## Summary of maximum shift of a host atom and defect formation energy for point defects in crystals that contain germanium

Calculated values of maximum shift of a host atom and defect formation energy are given below for 7 point defects in crystals that contain germanium. All were obtained with LDA in VASP.

| crystal | crystal structure | defect | max. shift of a host atom (Å) | defect formation energy (eV) |
|---|---|---|---|---|
| Si3Ge4Sn | P-43m | Sn vacancy, cell of 31 atoms | 0.3 | 2.584 |
| SiGe3 | P3m1 | Li interstitial, cell of 37 atoms | 0.1 | -0.094 |
| Mg2TiGeO6 | R3 | Cu interstitial, cell of 41 atoms | 0.3 | 4.083 |
| Si2GeSn | Pmm2 | Sn-on-Si antisite (next to 2 Si and 2 Sn), +2% biaxial strain in the (001) plane, cell of 32 atoms | 0.2 | 0.057 |
| Si2Ge | P-3m1 | Si-on-Ge antisite, +1% biaxial strain in the (0001) plane, cell of 24 atoms | 0.0 | 0.077 |
| Si5GeN8 | Pm | Ge-on-Si antisite (site 2 of 5), cell of 28 atoms | 0.1 | 2.542 |
| Ge3Sn | P-4m2 | Li interstitial, cell of 33 atoms | 0.0 | -0.245 |

For the Cu interstitial in Mg2TiGeO6, a defect formation energy of 4.083 eV is obtained, the highest in the table. The lowest, -0.245 eV, is obtained for the Li interstitial in Ge3Sn. On the whole, the maximum shift of a host atom is larger where the defect formation energy is higher, although the tendency is not strict.

The tendency does not hold for the Si-on-Ge antisite in Si2Ge compared with the Li interstitial in SiGe3. With defect formation energy values of 0.077 eV and -0.094 eV, their maximum shifts of a host atom are 0.0 Å and 0.1 Å, so the maximum shift of a host atom of the Si-on-Ge antisite in Si2Ge is smaller. Although the defect formation energy is almost equal for the Sn vacancy in Si3Ge4Sn and the Ge-on-Si antisite in Si5GeN8 (2.584 eV against 2.542 eV), the maximum shift of a host atom differs clearly, at 0.3 Å and 0.1 Å.